**Calculated band gap and shear modulus of crystals of space group Imm2 that contain tellurium**

The table gives band gap and shear modulus for 8 crystals of space group Imm2 that contain tellurium, calculated with PBEsol in VASP.

| crystal | band gap (eV) | shear modulus (GPa) |
|---|---|---|
| CdHg4Te5 | 0.0 | 14.1 |
| Zn2HgTe2Se | 0.2 | 20.3 |
| ZnCdHgTe3 | 0.2 | 16.4 |
| MgCdHgTe3 | 0.6 | 13.2 |
| Zn5Te2Se3 | 0.8 | 26.7 |
| Zn3TeSeS | 1.0 | 28.3 |
| Zn5TeSeS3 | 1.1 | 29.6 |
| Mg3Te2Se | 2.1 | 12.7 |

Mg3Te2Se has the largest band gap in the table, at 2.1 eV, and CdHg4Te5 the smallest, at 0.0 eV. The band gap and the shear modulus show no obvious connection here. The 4 crystals that contain mercury have a mean band gap of 0.2 eV. The others average 1.2 eV.